Table of band gaps for crystals of space group P2_1/m

This table contains calculated band gaps for 8 crystals of space group P2_1/m. Method: SCAN. Code: VASP 6.6.1. The atomic positions and cell shapes come from an earlier relaxation with r2SCAN. Unlike the other columns, the mean atomic mass requires no calculation beyond the formula.

```
crystal,mean atomic mass (u),band gap (eV)
AlAu,112.0,0.000
TaNbO5,50.6,2.575
ZrTiO4,33.8,3.923
RuMo3,97.2,0.000
Ge2SiN4,32.8,3.316
Hf3CN2,95.9,0.000
PdPtSi2,89.4,0.000
NaHO,13.3,3.629
```

A larger band gap mostly goes with a lower mean atomic mass in these crystals. A deviation: ZrTiO4 has band gap 3.923 eV and mean atomic mass 33.8 u, while Ge2SiN4 has band gap 3.316 eV and mean atomic mass 32.8 u. Although the band gap of ZrTiO4 is larger, its mean atomic mass is higher. Crystals that contain oxygen (3 in the table) average 3.376 eV in band gap, against 0.663 eV for the others.